Using r2SCAN+D3(BJ)-ATM in the unnamed code, the gap between filled and empty levels and maximum atomic spin moment were calculated for 9 point defects in crystals that contain silicon, and these values make up the table below. Before these calculations, the structures of the crystals had been relaxed with a different method, r2SCAN.

```
crystal     crystal structure                                      defect  gap between filled and empty levels (eV)  max. spin moment of an atom (μB)
Th2SiGeO8               I-4m2                  In-doped, cell of 48 atoms                                      0.00                              0.05
TiSiC2                   P3m1                   P-doped, cell of 48 atoms                                      0.36                              0.11
ZnAg2SiTe4                I-4                   I-doped, cell of 40 atoms                                      0.40                              0.29
SiGeO4                     C2                                    12.5% Al                                      0.11                              0.23
Si2Ge3SnN8                 Pm  Ge vacancy (site 3 of 3), cell of 27 atoms                                      0.00                              0.70
SiGe5N8                   I-4            N interstitial, cell of 29 atoms                                      0.84                              0.23
YScSi2O7                   C2                  Bi-doped, cell of 33 atoms                                      0.97                              0.35
SiGe3O8                  P2/m  Ge vacancy (site 2 of 2), cell of 47 atoms                                      0.23                              0.66
MgSiP2                  I-42d                  Ge-doped, cell of 40 atoms                                      0.70                              0.25
```

There is no clear link between the maximum atomic spin moment and the gap between filled and empty levels in the data collected here. At 0.70 μB, the maximum atomic spin moment of the Ge vacancy in Si2Ge3SnN8 is the largest in the table, whereas In-doped Th2SiGeO8 has the smallest maximum atomic spin moment, with 0.05 μB.